# Calculated density of states near the Fermi level and work function for films with (0001) faces that contain copper

Each row is one of 6 films with (0001) faces that contain copper. The columns give density of states near the Fermi level and work function. Every value was calculated with r2SCAN, using GPAW 26.7.0. Structure relaxation used a different method: PBE.

<table>
<tr><th>crystal</th><th>crystal structure</th><th>film</th><th>DOS within 0.2 eV of the Fermi level (states/eV per atom)</th><th>work function (eV)</th></tr>
<tr><td>GaCu3(0001)</td><td>P6_3/mmc</td><td>8.5 Å</td><td>0.3</td><td>4.81</td></tr>
<tr><td>CuS(0001)</td><td>P6_3/mmc</td><td>13.7 Å</td><td>0.2</td><td>3.74</td></tr>
<tr><td>CuAu2(0001)</td><td>P-3m1</td><td>13.4 Å</td><td>0.3</td><td>4.80</td></tr>
<tr><td>Cu(0001)</td><td>hcp</td><td>12.6 Å</td><td>0.3</td><td>4.80</td></tr>
<tr><td>Cu2Ag(0001)</td><td>–</td><td>7 Å, Cu at the surface</td><td>0.3</td><td>4.51</td></tr>
<tr><td>Al2Cu(0001)</td><td>CdI2 type</td><td>18.7 Å</td><td>0.4</td><td>4.30</td></tr>
</table>

There is no clear pattern between the density of states near the Fermi level and the work function in this data.